Calculated values of formation energy, minimum direct gap and volume per atom for crystals of space group P4mm

For 8 crystals of space group P4mm, the table gives the formation energy, minimum direct gap and volume per atom. The values come from calculations with r2SCAN, carried out in the unnamed code. The mean atomic mass is not a result of the calculations. It follows directly from the formula.

| crystal | mean atomic mass (u) | formation energy (eV/atom) | minimum direct gap (eV) | volume per atom (Å³) |
|---|---|---|---|---|
| LaAg2SbSe2O2 | 83.29 | −1.3904 | 0.60 | 19.153 |
| KSc2TaO6 | 40.60 | −3.1272 | 2.56 | 12.780 |
| La2AsClF2 | 71.03 | −3.1453 | 0.60 | 20.378 |
| Ba2ZrTiO6 | 50.97 | −3.5059 | 2.90 | 13.953 |
| Pb2SeS | 131.36 | −0.6760 | 0.58 | 28.234 |
| ZrGeO3 | 42.37 | −2.3788 | 2.54 | 14.037 |
| SrTi2PbO6 | 48.65 | −2.9923 | 2.86 | 12.187 |
| SrZrO3 | 45.37 | −3.5484 | 4.26 | 14.325 |

Crystals with a higher mean atomic mass tend to have a larger volume per atom as well. Ba2ZrTiO6 and SrZrO3 form an exception. The mean atomic mass of Ba2ZrTiO6 (50.97 u) is higher than that of SrZrO3 (45.37 u). Even so, the volume per atom of Ba2ZrTiO6 (13.953 Å³) is smaller than that of SrZrO3 (14.325 Å³).